Table of density and band gap for crystals that contain fluorine

Below, 9 crystals that contain fluorine are listed together with their density and band gap. All values were obtained from calculations with PBE+D3 in CP2K.

```
crystal,density (g/cm³),band gap (eV)
AgF2 (Pbca),5.729,0.0
CdHgSbF (P-6m2),6.878,0.0
SrCdI2F2 (R-3m),4.989,2.5
CdF2 (fluorite),6.106,2.9
AsPF10 (P-1),3.027,4.0
Sr3PbF8 (C2/m),5.026,5.1
RbNa3F4 (Cmmm),3.120,5.6
SrF2 (fluorite),4.179,6.8
LiF (wurtzite),2.149,7.7
```

- Averaged over the 3 crystals that contain cadmium, the band gap is 1.8 eV, compared with 4.9 eV for the rest of the table.
- Crystals with a higher density tend to have a smaller band gap.
- The tendency is not followed by SrF2 and AsPF10. Although the density of SrF2 is higher (4.179 g/cm³ against 3.027 g/cm³), its band gap is larger than that of AsPF10 (6.8 eV against 4.0 eV).